The elastic constant C11, mean nearest-neighbour distance, transverse speed of sound and minimum optical phonon frequency of 6 crystals that contain osmium were calculated with SevenNet-0 in SevenNet 0.13.0 and are tabulated below.

```
crystal           C11 (GPa)  mean nearest-neighbour distance (Å)  transverse speed of sound (km/s)  min. optical phonon at Γ (cm⁻¹)
HfVMnOs (F-43m)         207                                2.687                               1.3                            101.5
Sc2Os2O7 (Fd-3m)        312                                2.038                               3.0                             84.1
In2Os2O7 (Fd-3m)        273                                2.051                               2.7                             61.2
Sr3ZrOsO7 (I4mm)        214                                2.173                               3.0                             36.8
Os2Sb2O7 (Fd-3m)        297                                2.067                               2.8                           -181.3
Os2As2O7 (Fd-3m)        335                                2.039                               3.2                           -285.7
```

- HfVMnOs has the lowest elastic constant C11 (207 GPa), and Os2As2O7 the highest (335 GPa).
- Crystals with a larger mean nearest-neighbour distance generally have a lower elastic constant C11.
- The tendency does not hold for Os2Sb2O7 and In2Os2O7: the mean nearest-neighbour distance of Os2Sb2O7 is larger (2.067 Å against 2.051 Å), while its elastic constant C11 is higher (297 GPa against 273 GPa).
- The mean nearest-neighbour distance of In2Os2O7 (2.051 Å) is close to that of Os2As2O7 (2.039 Å), while the elastic constant C11 is 273 GPa and 335 GPa respectively.

The table reports imaginary phonon frequencies with a negative sign. A structure with such a frequency is not stable in the form considered.